We ran r2SCAN+rVV10 in the unnamed plane-wave code on 6 crystals of the 2H-MoS2 type. What came out is the volume per atom, shortest interatomic distance, minimum direct gap and c/a ratio you see in the table.

| crystal | volume per atom (Å³) | shortest distance (Å) | minimum direct gap (eV) | c/a |
|---|---|---|---|---|
| HgI2 | 35.9 | 3.06 | 0.8 | 3.46 |
| MoTe2 | 25.7 | 2.72 | 1.1 | 4.00 |
| WSe2 | 20.7 | 2.53 | 1.6 | 3.98 |
| MoSe2 | 20.6 | 2.53 | 1.5 | 3.96 |
| WS2 | 18.1 | 2.41 | 1.9 | 3.94 |
| MoS2 | 18.1 | 2.40 | 1.7 | 3.92 |

Now compare the shortest interatomic distance with the volume per atom. A larger shortest interatomic distance mostly comes with a larger volume per atom. Follow one element down its group: MoS2 18.1 Å³, MoSe2 20.6 Å³, MoTe2 25.7 Å³. The volume per atom increases at every step.